### Table of density and minimum direct gap for crystals of space group I4_1/amd

We calculated the density and minimum direct gap of 7 crystals of space group I4_1/amd with SCAN+rVV10, using VASP, and list them in the following table. The mean atomic mass is taken from the formulas. It is not an output of the calculations.

| crystal | mean atomic mass (u) | density (g/cm³) | minimum direct gap (eV) |
|---|---|---|---|
| HfZnN2 | 68 | 10.17 | 2.132 |
| MgHfN2 | 58 | 8.77 | 1.129 |
| BiVO4 | 54 | 6.30 | 2.802 |
| HfSiO4 | 45 | 7.10 | 6.409 |
| LaVO4 | 42 | 4.68 | 3.428 |
| LiInO2 | 38 | 5.95 | 3.213 |
| YVO4 | 34 | 4.27 | 3.300 |

A higher mean atomic mass mostly goes with a higher density, though not in every case. BiVO4 runs against this trend: its mean atomic mass is higher than that of HfSiO4 (54 u against 45 u), yet its density is lower (6.30 g/cm³ against 7.10 g/cm³). The atoms in BiVO4 take up more room than those in HfSiO4, at 14.23 Å³ per atom against 10.55 Å³. That is why BiVO4 is the less dense crystal despite its heavier atoms.